### Table of shear modulus, elastic constant C12 and Debye temperature for crystals of space group P4/mmm

Each row gives one of 11 crystals of space group P4/mmm. The columns hold the shear modulus, elastic constant C12 and Debye temperature, as calculated with PBE in the unnamed code.

| crystal | shear modulus (GPa) | C12 (GPa) | elastic Debye temperature (K) |
|---|---|---|---|
| NaSc2CuTe4 | 26 | 20 | 241.93 |
| KPd2As2 | 20 | 21 | 212.53 |
| CuSnPF | 34 | 34 | 318.91 |
| BaAl4Si3 | 15 | 34 | 264.42 |
| Eu2TeS | 29 | 36 | 224.65 |
| MgZnS2 | 48 | 39 | 461.27 |
| LiTi2BiO6 | 74 | 100 | 526.46 |
| LiGe2BiO6 | 92 | 103 | 544.03 |
| ZrHfC2 | 171 | 130 | 595.38 |
| TaAlRu2 | 120 | 148 | 436.66 |
| TiAlIr2 | 106 | 179 | 387.57 |

The highest Debye temperature here is 595.38 K, for ZrHfC2. The lowest is 212.53 K, for KPd2As2. In this table, the shear modulus tends to be higher where the Debye temperature is higher. BaAl4Si3 has a higher Debye temperature than Eu2TeS, at 264.42 K against 224.65 K. Yet its shear modulus is lower, at 15 GPa against 29 GPa.